**Comparing ionisation energy and electron affinity in films that contain niobium**

What the table holds is the ionisation energy and electron affinity of 8 films that contain niobium, and every value comes from a PBE calculation run in SIESTA. These calculations start from structures relaxed earlier with another method, namely PBEsol.

```
crystal           crystal structure    film  ionisation energy (eV)  electron affinity (eV)
NbP(110)                     I4_1md   8.2 Å                   3.798                    3.78
LiNbS2(10-10)              P6_3/mmc  11.5 Å                   4.503                    4.47
NbN(110)                     I4_1md   5.1 Å                   2.621                    2.49
TiNbO4(010)                    Pnc2   9.3 Å                   4.580                    4.55
KLiNb2Se4(11-20)              P-3m1   7.0 Å                   3.130                    3.08
KNbS2(11-20)               P6_3/mmc   6.8 Å                   2.126                    1.98
NbVN2(11-20)                   P3m1   6.1 Å                   4.017                    3.98
NbVO4(010)                   P2_1/c   4.7 Å                   5.036                    4.95
```

Sort the crystals by electron affinity and by ionisation energy, and you get exactly the same order, with no exceptions. If we look down the electron affinity column, NbVO4(010) has the largest electron affinity, 4.95 eV, while KNbS2(11-20) has the smallest electron affinity, 1.98 eV.